**Sheets that contain tellurium and their density of states near the Fermi level and work function**

Calculations with rev-vdW-DF2 in CP2K 2026.2 provide the density of states near the Fermi level and work function of 9 sheets that contain tellurium, which are given in the table below. All structures were first relaxed with PBE+D3(BJ), and the calculations were then performed on them.

```
crystal,form,DOS within 0.2 eV of the Fermi level (states/eV per atom),work function (eV)
Hf2Te2SeS,single layer,0.177,4.98
WMoTe4,single layer,0.180,3.74
HfTeSe,2 layers,0.185,5.01
WTe2,2 layers,0.188,4.44
ZrHfTe2Se2,single layer,0.204,4.86
WMo3Te7Se,2 layers,0.304,4.42
MoTe2,2 layers,0.305,4.48
NbWTe4,2 layers,0.531,5.06
NbTeSe,2 layers,0.976,4.44
```

No clear connection between the work function and the density of states near the Fermi level can be seen among these crystals. Of the crystals listed, NbTeSe has the highest density of states near the Fermi level, 0.976 states/eV per atom, and Hf2Te2SeS the lowest, 0.177 states/eV per atom.